The table collects MACE-MPA-0+D3(BJ) results from MACE for the mean nearest-neighbour distance, elastic constant C11 and bulk modulus of 10 crystals of space group P-3m1.

| crystal | mean nearest-neighbour distance (Å) | C11 (GPa) | bulk modulus (GPa) |
|---|---|---|---|
| ZnH2O2 | 1.21 | 140.7 | 76.1 |
| BaHfP2O8 | 1.70 | 158.2 | 68.5 |
| BaHfAs2O8 | 1.83 | 144.1 | 64.9 |
| Al2CdSiO6 | 1.84 | 262.8 | 115.0 |
| HfZnAl2O6 | 1.90 | 305.9 | 129.9 |
| BaHfSb2O8 | 1.98 | 116.9 | 64.9 |
| TiSn4S10 | 2.54 | 141.0 | 44.6 |
| GaInSe2 | 2.57 | 77.1 | 33.9 |
| Zr2SeS3 | 2.58 | 138.6 | 40.5 |
| SrCa2Se3 | 2.98 | 94.3 | 52.4 |

The bulk modulus ranges from 33.9 GPa for GaInSe2 to 129.9 GPa for HfZnAl2O6. A higher bulk modulus largely goes together with a higher elastic constant C11, though not for every pair of crystals. BaHfSb2O8 departs from this trend: its bulk modulus is higher than that of TiSn4S10 (64.9 GPa against 44.6 GPa), yet its elastic constant C11 is lower (116.9 GPa against 141.0 GPa). For the 6 crystals that contain oxygen, we find a mean bulk modulus of 86.5 GPa. The remaining crystals average 42.9 GPa.